## Poisson's ratio, mean nearest-neighbour distance and longitudinal speed of sound of crystals that contain molybdenum

The calculations used EAM in LAMMPS and cover 10 crystals that contain molybdenum. For each, the table gives the Poisson's ratio, mean nearest-neighbour distance and longitudinal speed of sound.

| crystal | structure | Poisson's ratio | mean nearest-neighbour distance (Å) | longitudinal speed of sound (km/s) |
|---|---|---|---|---|
| AgPtMo6 | Pm-3 | 0.2990 | 2.60 | 5.85 |
| TaW4Mo3 | Pm | 0.3072 | 2.63 | 5.29 |
| AlMo3 | Immm | 0.2985 | 2.72 | 5.80 |
| W4Mo3 | Fmmm | 0.2915 | 2.74 | 5.63 |
| Ta2WMo3 | Amm2 | 0.3154 | 2.75 | 5.27 |
| TaMo2 | P-3m1 | 0.3152 | 2.76 | 5.50 |
| Pd3Pt5Mo4 | C2 | 0.4174 | 2.76 | 3.95 |
| Ta3WMo2 | Amm2 | 0.3213 | 2.77 | 4.88 |
| TiTaMo2 | Pmmm | 0.3152 | 2.78 | 5.47 |
| ZrTaMo | Cmmm | 0.3385 | 2.82 | 4.92 |

There is a tendency for the Poisson's ratio to be lower where the longitudinal speed of sound is higher. AgPtMo6 and W4Mo3 run against this tendency. AgPtMo6 has the higher longitudinal speed of sound of the two (5.85 km/s against 5.63 km/s), yet its Poisson's ratio is higher (0.2990 against 0.2915).